Point defects in crystals that contain bismuth and their calculated maximum atomic spin moment and maximum gap near the Fermi level

In a series of unnamed-code calculations with HSE06, the maximum atomic spin moment and maximum gap near the Fermi level were determined for 8 point defects in crystals that contain bismuth, and the table summarizes the outcome. The crystal structures were taken from an earlier relaxation with r2SCAN.

```
crystal    crystal structure                               defect  max. spin moment of an atom (μB)  max. gap near the Fermi level (eV)
MoBiF6                   R-3  Mo-on-Bi antisite, cell of 32 atoms                             2.075                                 3.3
BiFeO3                   R3c           Cr-doped, cell of 30 atoms                             4.095                                 3.0
SrBiClO2                Cmcm                               25% Se                             0.469                                 2.9
KBi2SbO6                  R3          K vacancy, cell of 39 atoms                             0.146                                 2.5
GeBi2O5               Cmc2_1         Bi vacancy, cell of 31 atoms                             0.133                                 2.4
Ti4Bi2O11               C2/m           Ge-doped, cell of 51 atoms                             0.168                                 2.2
BiVO4                 I4_1/a           Ge-doped, cell of 24 atoms                             0.149                                 1.5
InAg2BiS4             Pmn2_1           Sn-doped, cell of 32 atoms                             0.142                                 0.9
```

The maximum atomic spin moment spans a range from 0.133 μB for the Bi vacancy in GeBi2O5 up to 4.095 μB for Cr-doped BiFeO3. The maximum atomic spin moment and the maximum gap near the Fermi level broadly rise together: crystals whose maximum atomic spin moment is larger usually also have a larger maximum gap near the Fermi level. Not all crystals follow the trend, as Ge-doped Ti4Bi2O11 and the K vacancy in KBi2SbO6 show. The maximum atomic spin moment is larger for Ge-doped Ti4Bi2O11 (0.168 μB versus 0.146 μB), but the maximum gap near the Fermi level of Ge-doped Ti4Bi2O11, 2.2 eV, is smaller than that of the K vacancy in KBi2SbO6, 2.5 eV.